**Calculated volume per atom and density across crystals of space group Cmmm**

For 18 crystals of space group Cmmm, the table gives the volume per atom and density that VASP 6.6.1 yields at the PBE level. Unlike the other columns, the mean atomic mass depends only on the formula.

| crystal | volume per atom (Å³) | density (g/cm³) | mean atomic mass (u) |
|---|---|---|---|
| AlRh2 | 14.6 | 8.8 | 77.60 |
| ZrB2 | 14.6 | 4.3 | 37.61 |
| SiF | 17.0 | 2.3 | 23.54 |
| Ir4W | 17.7 | 17.9 | 190.54 |
| Zn | 18.0 | 6.0 | 65.38 |
| AsSe4 | 23.1 | 5.6 | 78.16 |
| GaIn2As3 | 23.7 | 6.1 | 87.35 |
| Nd2ScCl2 | 24.5 | 5.5 | 80.87 |
| GaBiSe4 | 26.9 | 6.1 | 99.10 |
| Sc2As3Se3 | 27.0 | 4.2 | 68.95 |
| NbSnSe4 | 27.1 | 5.4 | 87.92 |
| NaCl | 27.2 | 1.8 | 29.22 |
| AlIn2Sb2As | 29.0 | 5.5 | 95.84 |
| PbTe | 31.9 | 8.7 | 167.40 |
| Nd2BeCl | 32.5 | 4.2 | 83.24 |
| Tl | 34.1 | 10.0 | 204.38 |
| Y4I | 34.7 | 4.6 | 96.50 |
| BiTe4 | 34.9 | 6.9 | 143.88 |

Crystals with a higher density mostly have a higher mean atomic mass as well. An exception is AlRh2, whose density of 8.8 g/cm³ is higher than that of Y4I (4.6 g/cm³), while its mean atomic mass, 77.60 u, is lower than that of Y4I, 96.50 u. Density divides mean atomic mass by volume per atom. For Y4I the volume per atom is 34.7 Å³, for AlRh2 it is 14.6 Å³, and this extra room makes Y4I the less dense of the two even though its atoms are heavier. The density barely separates AlRh2 (8.8 g/cm³) from PbTe (8.7 g/cm³), yet their mean atomic mass differs clearly, at 77.60 u and 167.40 u. Ir4W shows the highest density in the table (17.9 g/cm³), while NaCl shows the lowest (1.8 g/cm³).